Here we turn to 14 crystals that contain aluminium. Their volume per atom, density and band gap, as listed in the table, come from calculations with WC performed in GPAW. Unlike the other columns, the mean atomic mass requires no calculation, since it is fixed by the formula.

| crystal | structure | volume per atom (Å³) | density (g/cm³) | band gap (eV) | mean atomic mass (u) |
|---|---|---|---|---|---|
| TaAl2Cu | I4/mmm | 15.240 | 8.130 | 0.00 | 74.61 |
| Al2Ru | P4/mmm | 16.656 | 5.152 | 0.00 | 51.68 |
| Mn2AlCo4Ge | P4/mmm | 11.342 | 8.148 | 0.00 | 55.65 |
| Al2Au | antifluorite | 18.157 | 7.649 | 0.00 | 83.64 |
| AlInAs2 | P4/mmm | 20.578 | 5.884 | 0.00 | 72.91 |
| AlGa2Sb2As | P3m1 | 26.876 | 4.993 | 0.00 | 80.81 |
| AlGaSbAs | P3m1 | 25.720 | 4.735 | 0.27 | 73.35 |
| Al2GaAs3 | P3m1 | 22.966 | 4.199 | 1.04 | 58.08 |
| AlSb | zinc blende | 29.079 | 4.247 | 1.14 | 74.37 |
| AlPSe2S2 | C2 | 23.725 | 3.266 | 1.42 | 46.67 |
| Al2GaP3 | P3m1 | 20.531 | 2.920 | 1.44 | 36.10 |
| ScAl2Ga3N6 | P-4m2 | 11.751 | 4.618 | 2.29 | 32.68 |
| Al2TeS2 | I4_1md | 24.861 | 3.282 | 2.56 | 49.14 |
| MgAlGaO4 | Imma | 10.113 | 4.340 | 3.84 | 26.43 |

The table shows a general tendency for the density to decrease with increasing band gap, even if individual crystals depart from it. A comparison of MgAlGaO4 with AlPSe2S2 runs the other way. With 3.84 eV against 1.42 eV, the band gap of MgAlGaO4 is larger, while its density, 4.340 g/cm³ against 3.266 g/cm³, is higher. A further exception is provided by ScAl2Ga3N6 and Al2GaAs3. Although ScAl2Ga3N6 has the larger band gap (2.29 eV against 1.04 eV), its density is higher than that of Al2GaAs3 (4.618 g/cm³ against 4.199 g/cm³).